### Computed band gap and effective electron mass of crystals of four elements

The table below lists band gap and effective electron mass for 8 crystals of four elements, all calculated with PBEsol in VASP.

```
crystal,structure,band gap (eV),electron mass (mₑ)
Sr2ZrHfO6,Pmma,3.75,0.6
NaLiAl2S4,C222_1,3.44,0.3
BaSrAs4O12,P2/m,3.34,0.5
RbKCd2F6,P4/mmm,2.98,0.4
Rb3KHg2O4,Amm2,2.10,0.8
Rb2CdI3Cl,Immm,1.87,0.4
ScAlBi2O6,C2/m,1.45,0.2
La2MnSnO6,C2/m,0.55,0.5
```

Rb3KHg2O4 comes out on top for effective electron mass with 0.8 mₑ, while ScAlBi2O6 sits at the bottom with 0.2 mₑ. Knowing the band gap of a crystal here tells you little about its effective electron mass.

Band gaps from PBEsol usually come out smaller than measured ones. These results say nothing about whether each crystal can be made. A few of them exist only on paper.